The following table gives the formation energy and effective hole mass for 12 crystals of space group P3m1. Every entry is the result of an r2SCAN+D3(BJ) calculation performed with VASP 6.6.1.

| crystal | formation energy (eV/atom) | hole mass (mₑ) |
|---|---|---|
| GaB3PN3 | 0.051 | 0.556 |
| Si4SnC5 | -0.048 | 0.603 |
| AsTeI | -0.239 | 0.509 |
| AlGaIn2Te4 | -0.426 | 0.284 |
| SiSeS | -0.529 | 0.545 |
| Al2TeSe | -0.584 | 0.437 |
| Ga7InSe7S | -0.678 | 0.352 |
| In4Se3S | -0.680 | 0.260 |
| TiPBr | -1.035 | 0.936 |
| ZrSnSeS3 | -1.180 | 0.342 |
| HfSnS4 | -1.236 | 0.937 |
| Hf2Se3S | -1.644 | 0.281 |

The highest formation energy in the table belongs to GaB3PN3 and the lowest to Hf2Se3S. I have looked for a pattern linking formation energy and effective hole mass in these data and found none that is clear.